Change in volume per atom and distance to the site's neighbours across point defects in crystals that contain arsenic

Below are change in volume per atom and distance to the site's neighbours of 14 point defects in crystals that contain arsenic. None of the values is measured. They were computed in UPET 0.3.1 with PET-OMAD-S.

| crystal | crystal structure | defect | change in volume (%) | mean distance to neighbours (Å) |
|---|---|---|---|---|
| CdAs2 | I4_122 | S-doped, cell of 24 atoms | -0.1 | 2.58 |
| AlGa2InAs4 | P3m1 | 25% Sn | 3.6 | 2.66 |
| AlIn3As4 | R3m | 25% Si | -0.5 | 2.58 |
| BaPd2AsP | P4mm | 16.7% Sr | -1.9 | 3.40 |
| PtAs | NiAs type | 12.5% Ge | -0.4 | 2.57 |
| SrCd2As2 | P-3m1 | Li-doped, cell of 30 atoms | -0.7 | 2.70 |
| AlGa3As2N2 | P3m1 | 12.5% Te | 2.5 | 2.56 |
| Ta2AsP | Imm2 | 10% Nb | 0.1 | 2.57 |
| Al3GaAs2P2 | Pm | 12.5% Si | 0.3 | 2.40 |
| Al2Ga2Sb3As | R3m | 16.7% Sn | 0.1 | 2.69 |
| Al2SbAs | R3m | Ge-doped, cell of 28 atoms | -1.4 | 2.43 |
| Ba7Ga4As9 | Pmmn | Rb-doped, cell of 40 atoms | -0.2 | 3.30 |
| Al4Sb3As | P-43m | Te-doped, cell of 32 atoms | 0.0 | 2.73 |
| Ta2Nb2AsP3 | Cm | 12.5% Mo | -0.6 | 2.53 |

The largest change in volume per atom belongs to AlGa2InAs4 with 25% Sn, at 3.6 %. The smallest belongs to BaPd2AsP with 16.7% Sr, at -1.9 %. No clear trend links the change in volume per atom to the distance to the site's neighbours here. A mean change in volume per atom of 1.3 % holds for the 5 crystals that contain gallium. The remaining ones average -0.6 %.